# Maximum zone-centre phonon frequency without LO shift, formation energy, product of resistivity and mean free path and Drude plasma energy for a set of crystals that contain niobium

This table collects calculated maximum zone-centre phonon frequency without LO shift, formation energy, product of resistivity and mean free path and Drude plasma energy for 8 crystals that contain niobium. The calculations were carried out in VASP 6.6.1 with PBE.

| crystal | structure | max. phonon at Γ, no LO shift (cm⁻¹) | formation energy (eV/atom) | resistivity × mean free path (×10⁻¹⁶ Ω m²) | Drude plasma energy (eV) |
|---|---|---|---|---|---|
| NbW3 | Cu3Au type | 220.8 | 0.48 | 4.8 | 7.42 |
| NbC | rock salt | 517.4 | -0.62 | 7.2 | 7.44 |
| NbAlW2 | Heusler | 304.9 | 0.14 | 7.3 | 5.71 |
| NbMo | Imma | 246.3 | -0.12 | 7.5 | 7.22 |
| TiNbAl2 | P4/mmm | 304.4 | -0.36 | 10.6 | 4.93 |
| TiNbSi2 | P4/mmm | 383.4 | -0.34 | 12.6 | 3.92 |
| NbAlC2 | R-3m | 712.6 | -0.09 | 16.2 | 4.76 |
| NbN | WC type | 520.7 | -1.18 | 63.2 | 1.53 |

Broadly speaking, the product of resistivity and mean free path and the maximum zone-centre phonon frequency without LO shift rise together, though there are some exceptions. TiNbAl2 goes against this. Its product of resistivity and mean free path is larger than that of NbC (10.6 ×10⁻¹⁶ Ω m² against 7.2 ×10⁻¹⁶ Ω m²), yet its maximum zone-centre phonon frequency without LO shift is lower (304.4 cm⁻¹ against 517.4 cm⁻¹).

NbC (product of resistivity and mean free path 7.2 ×10⁻¹⁶ Ω m²) and NbAlW2 (product of resistivity and mean free path 7.3 ×10⁻¹⁶ Ω m²) are nearly identical in product of resistivity and mean free path but not in maximum zone-centre phonon frequency without LO shift, which is 517.4 cm⁻¹ and 304.9 cm⁻¹ respectively. The maximum zone-centre phonon frequency without LO shift ranges from 220.8 cm⁻¹ for NbW3 up to 712.6 cm⁻¹ for NbAlC2.